The degrees of spin polarisation near the Fermi level of 15 crystals of space group R-3m are listed below. They were computed with FLEUR, using LDA. The crystal structures had been relaxed with PBEsol before these calculations. The mean atomic mass in the table was not calculated. It is taken from the formula.

| crystal | degree of spin polarisation (%) | mean atomic mass (u) |
|---|---|---|
| HfVO4 | 100.00 | 48.90 |
| CoNiO2 | 91.47 | 37.41 |
| CoPd | 73.04 | 82.68 |
| CoNi3 | 72.00 | 58.75 |
| Co2Ni2Pd | 71.55 | 68.33 |
| CoNi | 69.01 | 58.81 |
| Co3Pd2 | 66.98 | 77.93 |
| FePd | 65.54 | 81.13 |
| TiNbO4 | 63.88 | 34.13 |
| CoPt | 61.33 | 127.01 |
| CoNiCu4 | 57.64 | 61.97 |
| MnAl2CoPt4 | 55.99 | 118.52 |
| Co3Au3Sn2 | 52.73 | 125.64 |
| FeNi3 | 48.59 | 57.98 |
| Al2Fe5 | 16.05 | 47.60 |

No clear link between the degree of spin polarisation near the Fermi level and the mean atomic mass can be seen here. The degree of spin polarisation near the Fermi level is highest for HfVO4, with 100.00 %. It is lowest for Al2Fe5, with 16.05 %.